**Young's modulus and band gap in crystals that contain sulfur from calculations**

I calculated the Young's modulus and band gap of 9 crystals that contain sulfur with rev-vdW-DF2. The program used was CP2K. The results are collected in the table.

```
crystal   structure  Young's modulus (GPa)  band gap (eV)
Al2SeS        P-6m2                   50.5           1.25
GeSeS          C2/m                   50.5           0.00
PtSnSe3S       C2/m                   59.7           0.28
Hf3Se5S        P31m                   63.7           0.58
Ge4SeS3         R3m                   64.5           0.43
GeS             R3m                   70.4           0.53
SiSeS          P3m1                   71.5           0.61
Cd2TeS       P4/mmm                   72.0           0.00
WSeS          P-3m1                   94.3           0.80
```

In this table, the band gap and the Young's modulus are not clearly related.